### Crystals of space group P4/nmm: maximum zone-centre phonon frequency without LO shift, bulk modulus and elastic constant C44

Using MACE-MPA-0 as implemented in MACE 0.3.16, the maximum zone-centre phonon frequency without LO shift, bulk modulus and elastic constant C44 of 7 crystals of space group P4/nmm were calculated. The results are shown below.

| crystal | max. phonon at Γ, no LO shift (cm⁻¹) | bulk modulus (GPa) | C44 (GPa) |
|---|---|---|---|
| TiPdSi | 355.11 | 129.37 | 74.85 |
| NaGaSi | 249.62 | 30.20 | 16.75 |
| FeRu | 245.51 | 214.70 | 172.63 |
| TiVAs | 206.31 | 127.21 | 34.12 |
| KCeTiO4 | 831.76 | 84.29 | 35.54 |
| TiNiGe | 274.41 | 145.20 | 55.25 |
| CdCoAs | 212.49 | 93.82 | 0.70 |

The elastic constant C44 is highest for FeRu and lowest for CdCoAs, with values of 172.63 GPa and 0.70 GPa. Taken as a whole, the table shows a tendency for the bulk modulus to be higher in crystals whose elastic constant C44 is higher. For TiPdSi (elastic constant C44 74.85 GPa, bulk modulus 129.37 GPa) and TiNiGe (elastic constant C44 55.25 GPa, bulk modulus 145.20 GPa), the tendency fails: the higher elastic constant C44 belongs to TiPdSi, yet its bulk modulus is lower.